**Table of surface energy and mean nearest-neighbour distance for films that contain nickel**

All 9 films that contain nickel in the table were calculated in SIESTA 5.4.2 with vdW-DF-C09, and the surface energy and mean nearest-neighbour distance given are the resulting values.

| crystal | crystal structure | film | surface energy (J/m²) | mean nearest-neighbour distance (Å) |
|---|---|---|---|---|
| Ni2Pt(100) | Immm | 4.0 Å | 3.02 | 2.4367 |
| Ni2Cu5(100) | C2/m | 8.2 Å | 2.64 | 2.4495 |
| Ni2Cu3(001) | Immm | 6.2 Å | 2.55 | 2.4530 |
| Ga4Ni3(110) | C2/m | 10.9 Å | 1.62 | 2.3924 |
| NiAs(11-20) | NiAs type | 5.4 Å | 1.55 | 2.3401 |
| BaNi2P2(100) | I4/mmm | 4.0 Å | 1.27 | 2.3444 |
| InNi2Sn(110) | Heusler | 6.7 Å | 1.12 | 2.6528 |
| In2Ni3Bi2(001) | C2/m | 5.1 Å | 1.10 | 2.5487 |
| NiS(10-10) | NiAs type | 8.8 Å | 1.02 | 2.3175 |

Across these crystals, the surface energy and the mean nearest-neighbour distance do not appear to be related in any obvious way. Of all the entries, InNi2Sn(110) comes out with the largest mean nearest-neighbour distance (2.6528 Å) and NiS(10-10) with the smallest mean nearest-neighbour distance (2.3175 Å).